Densities of crystals of space group R-3m that contain antimony

For 7 crystals of space group R-3m that contain antimony, the table gives the densities as calculated with PBEsol in Quantum ESPRESSO 7.5. The mean atomic mass follows from the chemical formula alone and did not need any calculation.

```
crystal      mean atomic mass (u)  density (g/cm³)
Sb                            122              6.8
Sb4C3                          75              6.8
GeSb2Te2Se2                   104              6.7
BSb                            66              6.0
GaSb                           96              5.6
AlSb                           74              5.5
Mg4InSb                        56              3.6
```

On the whole, the density is higher where the mean atomic mass is higher. Against this tendency, GeSb2Te2Se2 has a higher mean atomic mass than Sb4C3 (104 u against 75 u) and still a lower density (6.7 g/cm³ against 6.8 g/cm³).